Results for crystals that contain titanium: maximum zone-centre phonon frequency without LO shift, formation energy, minimum optical phonon frequency and mean nearest-neighbour distance

We ran PET-OMat-S calculations in UPET 0.3.1 for 11 crystals that contain titanium, and the table shows the resulting maximum zone-centre phonon frequency without LO shift, formation energy, minimum optical phonon frequency and mean nearest-neighbour distance.

| crystal | structure | max. phonon at Γ, no LO shift (cm⁻¹) | formation energy (eV/atom) | min. optical phonon at Γ (cm⁻¹) | mean nearest-neighbour distance (Å) |
|---|---|---|---|---|---|
| TiTa2Ru3 | P4/mmm | 263.8 | −0.4537 | 36 | 2.708 |
| TiRuSn | P6_3/mmc | 275.8 | −0.3172 | −86 | 2.695 |
| TiFe2Mo | P4/mmm | 302.1 | −0.1035 | 152 | 2.534 |
| TiPtSi4 | R-3m | 362.2 | −0.3633 | 76 | 2.501 |
| Ti3Co3SiGe2 | P-6 | 405.1 | −0.6570 | 46 | 2.423 |
| TiMnSi2 | P2_1 | 455.7 | −0.4538 | 135 | 2.391 |
| TiNi2IrSi8 | Cmmm | 377.9 | −0.3022 | −93 | 2.382 |
| HfTiN | Pmn2_1 | 564.4 | −1.2937 | 71 | 2.150 |
| Ti2CrB2 | P4/mbm | 716.6 | −0.6602 | 180 | 2.125 |
| HfTiCr2N4 | P2/m | 609.9 | −1.1217 | −121 | 2.110 |
| TiTa2Nb2WN6 | P-6 | 662.8 | −1.0483 | 154 | 2.074 |

The highest formation energy in this set belongs to TiFe2Mo (−0.1035 eV/atom). The lowest belongs to HfTiN (−1.2937 eV/atom). On the whole, maximum zone-centre phonon frequency without LO shift and formation energy move in opposite directions here: a higher maximum zone-centre phonon frequency without LO shift usually comes with a lower formation energy. The trend does not hold for TiNi2IrSi8 and TiTa2Ru3. TiNi2IrSi8 has a higher maximum zone-centre phonon frequency without LO shift than TiTa2Ru3 (377.9 cm⁻¹ and 263.8 cm⁻¹). Its formation energy of −0.3022 eV/atom is still higher than the −0.4537 eV/atom of TiTa2Ru3. Of the crystals in the table, 3 contain nitrogen. Their mean formation energy is −1.1546 eV/atom, while the rest average −0.4139 eV/atom. Negative values in this phonon table are how the workflow reports imaginary frequencies. If one appears, the structure is not stable in the form given here.